For 9 crystals of space group P-3m1, the table gives the maximum zone-centre phonon frequency without LO shift, formation energy and elastic constant C33. These are calculated values, obtained with PET-OMat-S in UPET.

```
crystal   max. phonon at Γ, no LO shift (cm⁻¹)  formation energy (eV/atom)  C33 (GPa)
Sc2BN3                                   731.1                       -0.79      458.4
NbMoN2                                   505.6                       -0.71      713.6
MnMoP2                                   443.4                       -0.56      370.8
Ni7RuSi4                                 393.0                       -0.48      314.4
Mn3ZnTe4                                 151.5                       -0.13       48.6
Rb2PtSi2                                 649.9                       -0.05      203.3
Co3Cu                                    273.6                        0.03      310.2
Ga3Ag2                                   164.7                        0.04       93.7
Co2NiCu3                                 267.2                        0.21      347.9
```

On the whole, a higher maximum zone-centre phonon frequency without LO shift goes with a lower formation energy, but not in every case. Compare Rb2PtSi2 and MnMoP2. The maximum zone-centre phonon frequency without LO shift is higher for Rb2PtSi2 (649.9 cm⁻¹ against 443.4 cm⁻¹), but the formation energy of Rb2PtSi2 is higher (-0.05 eV/atom against -0.56 eV/atom), contrary to the trend. Of all the crystals listed, Sc2BN3 has the highest maximum zone-centre phonon frequency without LO shift (731.1 cm⁻¹) and Mn3ZnTe4 the lowest (151.5 cm⁻¹).